For 20 films with (001) faces, the table gives the maximum atomic spin moment and density of states near the Fermi level that the unnamed code yields at the r2SCAN level. A relaxation with PBEsol precedes these calculations and fixes the structures.

| crystal | crystal structure | film | max. spin moment of an atom (μB) | DOS within 0.2 eV of the Fermi level (states/eV per atom) |
|---|---|---|---|---|
| Ti3O5(001) | Cmcm | 14.9 Å | 0.4 | 0.339 |
| Fe2MoB4(001) | Immm | 18.7 Å | 2.0 | 0.377 |
| SrCaVO4(001) | – | 13 Å, Ca at the surface | 0.7 | 0.411 |
| NbVSe4(001) | P2_1/c | 11.5 Å | 1.5 | 0.418 |
| MnReGe2(001) | P2_1 | 9.6 Å | 3.2 | 0.465 |
| MnSe2(001) | Pa-3 | 8.7 Å | 3.5 | 0.486 |
| FeCo(001) | Imma | 11.9 Å | 3.1 | 0.519 |
| AlCo(001) | C2/m | 15.5 Å | 1.4 | 0.551 |
| CrB(001) | Cmcm | 11.6 Å | 1.9 | 0.593 |
| FeGe(001) | P2_13 | 11.5 Å | 2.4 | 0.656 |
| Co(001) | fcc | 8.7 Å | 2.0 | 0.665 |
| Fe3Co(001) | – | 14 Å, Co at the surface | 2.7 | 0.779 |
| FeCo2(001) | – | 8 Å, Fe at the surface | 3.0 | 0.824 |
| Mn4Fe9Co2(001) | – | 13 Å, Co at the surface | 3.0 | 0.826 |
| Co4Ru(001) | C2/m | 15.8 Å | 2.0 | 0.868 |
| NiPt3(001) | C2/c | 8.9 Å | 1.2 | 0.975 |
| Mn2Fe3(001) | Fmmm | 9.9 Å | 2.7 | 1.013 |
| Ni4Pd2Pt3(001) | – | 12 Å, Pd at the surface | 0.9 | 1.089 |
| CoNiRh2(001) | – | 8 Å, Ni at the surface | 2.2 | 1.099 |
| Ni2Pt(001) | – | 12 Å, Ni at the surface | 1.1 | 1.172 |

The maximum atomic spin moment reaches its maximum for MnSe2(001) (3.5 μB) and its minimum for Ti3O5(001) (0.4 μB). The density of states near the Fermi level does not follow the maximum atomic spin moment in any clear way here. Splitting the table, we find a mean maximum atomic spin moment of 3.1 μB for the 4 crystals that contain manganese and of 1.8 μB for all others.